Below you find the density of states near the Fermi level, Fermi velocity, shear modulus and lattice parameter a of 11 crystals with the fcc structure. None of these values were measured. They were calculated with PBE in Quantum ESPRESSO.

| crystal | DOS within 0.2 eV of the Fermi level (states/eV per atom) | mean Fermi velocity (×10⁵ m/s) | shear modulus (GPa) | a (Å) |
|---|---|---|---|---|
| Li | 0.5 | 7.935 | 5.63 | 4.3269 |
| Sn | 0.5 | 14.457 | 5.83 | 4.8253 |
| Pb | 0.5 | 13.566 | 10.29 | 5.0406 |
| Pm | 1.4 | 4.376 | 22.01 | 5.1491 |
| Y | 1.6 | 3.366 | 22.56 | 5.0624 |
| Sc | 2.0 | 2.600 | 22.63 | 4.6185 |
| Lu | 1.5 | 3.389 | 26.28 | 4.8655 |
| Ag | 0.3 | 13.880 | 28.10 | 4.1483 |
| Ti | 1.7 | 3.367 | 36.90 | 4.1136 |
| Tc | 1.1 | 6.714 | 140.38 | 3.8694 |
| Re | 0.9 | 7.134 | 181.62 | 3.9144 |

Let us start with the shear modulus. Re has the highest shear modulus in the table, at 181.62 GPa. Li has the lowest, at 5.63 GPa. The lattice parameter a and the shear modulus tend to move in opposite directions. Where the lattice parameter a is larger, the shear modulus is usually lower. A few crystals may not follow this. Here is one exception. The lattice parameter a of Y is 5.0624 Å, and that of Li is 4.3269 Å. So Y has the larger lattice parameter a. But the shear modulus of Y is higher: 22.56 GPa, compared with 5.63 GPa for Li.